For 14 crystals of space group P2_1/m, we calculated the band gaps with LDA, using Quantum ESPRESSO. The results are collected in the table that follows. These calculations start from structures that had already been relaxed, using PBEsol rather than the method applied here. The mean atomic mass in the table is not a result of the calculations. It follows directly from the chemical formula.

```
crystal  band gap (eV)  mean atomic mass (u)
Ti2BC             0.00                    30
GeSn2N4           0.56                    52
ZrHfSe4           0.38                    98
PbSO3             3.22                    57
Ni3Te2            0.00                    86
HfTiO4            3.51                    48
LaCN2Cl           3.29                    43
RbHS              2.82                    40
Si3C              0.00                    24
Si3Ge             0.19                    39
Si3Sn             0.00                    51
KHS               3.04                    24
NaHO              2.85                    13
NaHS              2.96                    19
```

Going down a group of the periodic table for one element, as in NaHS 2.96 eV, KHS 3.04 eV, RbHS 2.82 eV, the band gap changes without a uniform trend. Among these crystals, no consistent link between the mean atomic mass and the band gap stands out. Of the crystals in the table, 3 contain silicon. Their mean band gap is 0.06 eV, against 2.06 eV for the others.

Band gaps from LDA generally fall short of the measured ones.